# A survey of minimum direct gap and density in crystals that contain scandium

For 9 crystals that contain scandium, the minimum direct gap and density were calculated with r2SCAN, using VASP 6.6.1. The results are collected in the table that follows.

```json
[
  {"crystal": "La2ScAlO6 (R-3)", "minimum direct gap (eV)": 5.0, "density (g/cm³)": 6.128},
  {"crystal": "ScGa2N3 (P3m1)", "minimum direct gap (eV)": 2.4, "density (g/cm³)": 5.028},
  {"crystal": "Mg2ScNbO6 (P4/mmm)", "minimum direct gap (eV)": 2.4, "density (g/cm³)": 3.746},
  {"crystal": "Sc2TiPbO6 (R32)", "minimum direct gap (eV)": 2.1, "density (g/cm³)": 5.713},
  {"crystal": "Sc5Al3N8 (R-3m)", "minimum direct gap (eV)": 2.0, "density (g/cm³)": 4.228},
  {"crystal": "ScAgTeS (I2_12_12_1)", "minimum direct gap (eV)": 1.7, "density (g/cm³)": 4.529},
  {"crystal": "Sc2Ge2Te4S (Cm)", "minimum direct gap (eV)": 1.3, "density (g/cm³)": 5.064},
  {"crystal": "YSc4GaN6 (P2/m)", "minimum direct gap (eV)": 0.7, "density (g/cm³)": 4.979},
  {"crystal": "Sc2TaN3O (Immm)", "minimum direct gap (eV)": 0.5, "density (g/cm³)": 6.165}
]
```

The density ranges from 3.746 g/cm³ for Mg2ScNbO6 to 6.165 g/cm³ for Sc2TaN3O. Within this set, density and minimum direct gap vary without an evident link. Although their densities are almost equal (6.128 g/cm³ for La2ScAlO6, 6.165 g/cm³ for Sc2TaN3O), the two differ markedly in minimum direct gap, at 5.0 eV and 0.5 eV.